The table lists the maximum zone-centre phonon frequency without LO shift, minimum optical phonon frequency, density and mean nearest-neighbour distance of 15 crystals of four elements, as calculated with SevenNet-0 in SevenNet.

```json
[
  {"crystal": "KAuSeO6", "structure": "P312", "max. phonon at Γ, no LO shift (cm⁻¹)": 628.87, "min. optical phonon at Γ (cm⁻¹)": 100.1, "density (g/cm³)": 4.8, "mean nearest-neighbour distance (Å)": 1.9703},
  {"crystal": "CoPdSiGe", "structure": "Pm", "max. phonon at Γ, no LO shift (cm⁻¹)": 378.02, "min. optical phonon at Γ (cm⁻¹)": 88.3, "density (g/cm³)": 7.9, "mean nearest-neighbour distance (Å)": 2.3426},
  {"crystal": "BaHfFe2Si2", "structure": "P4mm", "max. phonon at Γ, no LO shift (cm⁻¹)": 399.98, "min. optical phonon at Γ (cm⁻¹)": 68.7, "density (g/cm³)": 6.7, "mean nearest-neighbour distance (Å)": 2.5433},
  {"crystal": "ZnCd2CuO4", "structure": "Pm", "max. phonon at Γ, no LO shift (cm⁻¹)": 489.27, "min. optical phonon at Γ (cm⁻¹)": 54.8, "density (g/cm³)": 6.1, "mean nearest-neighbour distance (Å)": 2.0401},
  {"crystal": "Mg2Zn2SeS3", "structure": "P3m1", "max. phonon at Γ, no LO shift (cm⁻¹)": 338.48, "min. optical phonon at Γ (cm⁻¹)": 49.8, "density (g/cm³)": 3.3, "mean nearest-neighbour distance (Å)": 2.4116},
  {"crystal": "GeSn3TeS7", "structure": "R3m", "max. phonon at Γ, no LO shift (cm⁻¹)": 293.80, "min. optical phonon at Γ (cm⁻¹)": 44.0, "density (g/cm³)": 4.4, "mean nearest-neighbour distance (Å)": 2.5449},
  {"crystal": "PdPtSiGe", "structure": "Pmc2_1", "max. phonon at Γ, no LO shift (cm⁻¹)": 325.94, "min. optical phonon at Γ (cm⁻¹)": 23.6, "density (g/cm³)": 10.4, "mean nearest-neighbour distance (Å)": 2.4605},
  {"crystal": "SrCaPd4As4", "structure": "C2/m", "max. phonon at Γ, no LO shift (cm⁻¹)": 184.56, "min. optical phonon at Γ (cm⁻¹)": 17.9, "density (g/cm³)": 7.1, "mean nearest-neighbour distance (Å)": 2.6749},
  {"crystal": "Mg2Ti3GaO8", "structure": "R-3m", "max. phonon at Γ, no LO shift (cm⁻¹)": 601.02, "min. optical phonon at Γ (cm⁻¹)": -40.6, "density (g/cm³)": 4.2, "mean nearest-neighbour distance (Å)": 2.0049},
  {"crystal": "BaSn2PbO6", "structure": "P4/mmm", "max. phonon at Γ, no LO shift (cm⁻¹)": 674.46, "min. optical phonon at Γ (cm⁻¹)": -87.4, "density (g/cm³)": 7.8, "mean nearest-neighbour distance (Å)": 2.2451},
  {"crystal": "ZrHfPb2O6", "structure": "I4/m", "max. phonon at Γ, no LO shift (cm⁻¹)": 766.97, "min. optical phonon at Γ (cm⁻¹)": -89.0, "density (g/cm³)": 9.0, "mean nearest-neighbour distance (Å)": 2.2103},
  {"crystal": "Ba2TiRuO6", "structure": "Pmm2", "max. phonon at Γ, no LO shift (cm⁻¹)": 568.48, "min. optical phonon at Γ (cm⁻¹)": -95.7, "density (g/cm³)": 6.5, "mean nearest-neighbour distance (Å)": 2.1460},
  {"crystal": "LaYMgO4", "structure": "I4mm", "max. phonon at Γ, no LO shift (cm⁻¹)": 725.09, "min. optical phonon at Γ (cm⁻¹)": -111.6, "density (g/cm³)": 5.7, "mean nearest-neighbour distance (Å)": 2.0835},
  {"crystal": "NbRuPb2O6", "structure": "P4/mmm", "max. phonon at Γ, no LO shift (cm⁻¹)": 618.31, "min. optical phonon at Γ (cm⁻¹)": -118.2, "density (g/cm³)": 8.7, "mean nearest-neighbour distance (Å)": 2.1576},
  {"crystal": "TaNb2VN4", "structure": "P4/mmm", "max. phonon at Γ, no LO shift (cm⁻¹)": 476.93, "min. optical phonon at Γ (cm⁻¹)": -202.8, "density (g/cm³)": 9.3, "mean nearest-neighbour distance (Å)": 2.1461}
]
```

- Crystals with a larger mean nearest-neighbour distance tend to have a lower maximum zone-centre phonon frequency without LO shift.
- The tendency is not followed by BaSn2PbO6 and ZnCd2CuO4. Although the mean nearest-neighbour distance of BaSn2PbO6 is larger (2.2451 Å against 2.0401 Å), its maximum zone-centre phonon frequency without LO shift is higher than that of ZnCd2CuO4 (674.46 cm⁻¹ against 489.27 cm⁻¹).
- The mean nearest-neighbour distance ranges from 1.9703 Å for KAuSeO6 to 2.6749 Å for SrCaPd4As4.

Imaginary phonon frequencies are listed in the table as negative values. Their presence shows that the structure is not stable in the given form.